The following table gives calculated values of effective electron masses for 16 crystals that contain scandium. The calculations were carried out in VASP at the PBEsol level. The mean atomic mass listed for each crystal follows from its formula alone and does not come from the calculations.

```
crystal        structure  electron mass (mₑ)  mean atomic mass (u)
ScTlS2              R-3m               0.883                 78.36
LiLu4ScS8          F-43m               0.551                 72.02
ScIn3C3         P6_3/mmc               0.091                 60.78
LuScTa2O8          I-4m2               1.154                 59.15
ScAuF4              R-3m               0.646                 52.99
Sc2InBiO6             Cm               1.456                 50.97
Y3Sc2InN6          P-3m1               0.319                 46.29
LaScAl4Bi2O12      P-42m               0.430                 45.09
ScInO3              R-3c               0.335                 41.55
ScGa2InO6             Cm               0.299                 39.52
LuSc2AlO6          P-6m2               0.590                 38.79
Sc3InN4             Pmm2               0.776                 38.21
ScGa3O6               Cm               0.301                 35.01
ScGa3O6              R-3               0.319                 35.01
Sc4AlInN6           C2/m               0.398                 33.81
ScGaB2N4           P-42m               1.123                 24.04
```

The calculated effective electron mass reaches its largest value for Sc2InBiO6, namely 1.456 mₑ, and its smallest for ScIn3C3, namely 0.091 mₑ. In the present set, the effective electron mass varies without any clear dependence on the mean atomic mass.

Calculations of this kind do not show whether all of these crystals can actually be made, and some of them exist only on paper.